Crystals of space group P6_3/mmc: elastic constant C13 and mean nearest-neighbour distance

The table lists the elastic constant C13 and mean nearest-neighbour distance of 13 crystals of space group P6_3/mmc. All values were calculated with PET-OMat-S in UPET 0.3.1.

| crystal | C13 (GPa) | mean nearest-neighbour distance (Å) |
|---|---|---|
| Nb2GaC | 135 | 2.359 |
| CrCoSi | 99 | 2.361 |
| GdAgPb | 42 | 3.023 |
| ScIn3C3 | 47 | 2.292 |
| ScWC2 | 136 | 2.210 |
| ScInS2 | 28 | 2.741 |
| Al2Re | 129 | 2.548 |
| CrMoC2 | 226 | 2.093 |
| ScGa3C3 | 55 | 2.103 |
| RbBiTe2 | 16 | 3.320 |
| ScTl3C3 | 44 | 2.362 |
| Ac3Si | 28 | 3.448 |
| YAl3NiPd | 78 | 2.651 |

There is an inverse trend between the mean nearest-neighbour distance and the elastic constant C13. Crystals with a larger mean nearest-neighbour distance mostly show a lower elastic constant C13. Al2Re and ScIn3C3 break the pattern. The mean nearest-neighbour distance is 2.548 Å for Al2Re and 2.292 Å for ScIn3C3. The elastic constant C13 is 129 GPa for Al2Re and 47 GPa for ScIn3C3, so that of Al2Re is higher. In the series ScGa3C3 55 GPa, ScIn3C3 47 GPa, ScTl3C3 44 GPa, one element moves down its group. The elastic constant C13 decreases with each step.